The table below lists the degree of spin polarisation near the Fermi level and maximum atomic spin moment of 7 crystals that contain cobalt, calculated with PBE in FLEUR. All structures had been relaxed with PBEsol before these calculations were made. The mean atomic mass column is derived from the formula of each crystal, not calculated.

| crystal | structure | degree of spin polarisation (%) | mean atomic mass (u) | max. spin moment of an atom (μB) |
|---|---|---|---|---|
| CoPd | NiAs type | 73.65 | 82.7 | 2.0 |
| Fe3Co2Pd | P4/mmm | 56.42 | 65.3 | 2.8 |
| Mn3Fe4Co | C2/m | 49.54 | 55.9 | 2.4 |
| Co2Ag3Ru | P2/m | 54.96 | 90.4 | 1.7 |
| FeCoB2 | Imma | 30.09 | 34.1 | 1.2 |
| Co3Cu3Sb2 | P-4m2 | 44.88 | 76.4 | 1.1 |
| Co2NiPt | C2/m | 67.05 | 92.9 | 1.8 |

The highest degree of spin polarisation near the Fermi level in the table belongs to CoPd, with 73.65 %. The lowest belongs to FeCoB2, with 30.09 %. A higher degree of spin polarisation near the Fermi level mostly goes with a higher mean atomic mass in this table.

Compare CoPd and Co2Ag3Ru: the degree of spin polarisation near the Fermi level is 73.65 % for CoPd and 54.96 % for Co2Ag3Ru, so CoPd has the higher degree of spin polarisation near the Fermi level. Its mean atomic mass, however, is lower: 82.7 u against 90.4 u. Split the table into the 3 crystals that contain iron and the rest. The mean degree of spin polarisation near the Fermi level is 45.35 % for the first group and 60.14 % for the second.